Comparing elastic constant C11 and elastic constant C33 in crystals of space group R-3m that contain platinum

What the table holds is the elastic constant C11 and elastic constant C33 of 17 crystals of space group R-3m that contain platinum, and every value comes from an EAM calculation run in LAMMPS.

| crystal | C11 (GPa) | C33 (GPa) |
|---|---|---|
| PdPt3 | 373.82 | 366.9 |
| Pd5Pt3 | 361.41 | 358.7 |
| Co4PdPt | 279.04 | 349.7 |
| FeCo2Pt4 | 351.91 | 336.8 |
| Ni4PdPt | 249.80 | 320.7 |
| Al2Co5Pt | 290.54 | 317.0 |
| CoNi2Pt | 282.65 | 286.8 |
| Ni2PdPt | 270.24 | 282.8 |
| Fe2Ni2Pt | 263.31 | 278.3 |
| FeNi2Pt2 | 257.80 | 274.9 |
| Al2Cu3Pt3 | 193.41 | 270.9 |
| FeNi2Pt | 257.07 | 268.9 |
| Al2Ni5Pt | 230.05 | 257.8 |
| Cu3Pt2 | 230.51 | 257.3 |
| CoPd6Pt | 219.69 | 249.4 |
| AlCu2Pt | 195.02 | 230.5 |
| AlNi2Cu4Pt | 200.88 | 216.3 |

- If we look down the elastic constant C11 column, PdPt3 has the highest elastic constant C11, 373.82 GPa, while Al2Cu3Pt3 has the lowest elastic constant C11, 193.41 GPa.
- On the whole, elastic constant C33 and elastic constant C11 go up together, in the sense that crystals whose elastic constant C33 is higher mostly have a higher elastic constant C11.
- One exception is Ni4PdPt against Ni2PdPt: Ni4PdPt has the higher elastic constant C33 (320.7 GPa against 282.8 GPa), yet its elastic constant C11 is lower, 249.80 GPa against 270.24 GPa.
- If you put Al2Cu3Pt3 next to Cu3Pt2, you see the tendency fail again. The elastic constant C33 of Al2Cu3Pt3 is higher (270.9 GPa against 257.3 GPa), but its elastic constant C11 (193.41 GPa) is lower than that of Cu3Pt2 (230.51 GPa).
- On average, the 4 crystals that contain copper come to an elastic constant C11 of 204.95 GPa, while the remaining crystals average 283.64 GPa.